For 15 crystals of the CsCl type, this entry gives lattice parameter a and bulk modulus as obtained from AM05 calculations in VASP.

\begin{tabular}{lrr}
\hline
crystal & a (Å) & bulk modulus (GPa) \\
\hline
FeCo & 2.7944 & 217 \\
AlNi & 2.8622 & 173 \\
ZnCu & 2.9131 & 133 \\
OsSi & 2.9303 & 326 \\
CuPd & 2.9599 & 182 \\
TiRu & 3.0410 & 234 \\
TiOs & 3.0568 & 273 \\
CdCu & 3.1383 & 106 \\
WMo & 3.1385 & 305 \\
AuPd & 3.1563 & 183 \\
ScRu & 3.1673 & 155 \\
HfRu & 3.1987 & 217 \\
HfOs & 3.2149 & 245 \\
ZrRu & 3.2288 & 199 \\
ZrOs & 3.2427 & 228 \\
\hline
\end{tabular}

No clear relation between lattice parameter a and bulk modulus appears in this table.